## Crystals that contain magnesium: calculated band gaps

In the table below are the band gaps of 8 crystals that contain magnesium. These values were not taken from elsewhere but calculated by us with BLYP in VASP 6.6.1. Structural relaxation had already been carried out with PBEsol before these values were calculated. The mean atomic mass in the table is not a result of the calculations but follows directly from the formula.

| crystal | structure | band gap (eV) | mean atomic mass (u) |
|---|---|---|---|
| BaMgGe | P4/nmm | 0.00 | 78 |
| MgSeO4 | Cmcm | 3.19 | 28 |
| MgZrH6 | R-3m | 0.00 | 15 |
| MgTiGaIr | F-43m | 1.00 | 84 |
| MgTiO3 | R-3 | 3.59 | 24 |
| MgSi | P-1 | 0.00 | 26 |
| MgZn3O4 | Amm2 | 1.49 | 36 |
| MgCdO2 | P-4m2 | 1.24 | 42 |

Taking the mean band gap separately, we obtain 2.38 eV for the 4 crystals that contain oxygen and 0.25 eV for all others. Within this set, the mean atomic mass does not follow the band gap in any recognisable way.

Band gaps from BLYP are, as a rule, smaller than the measured ones.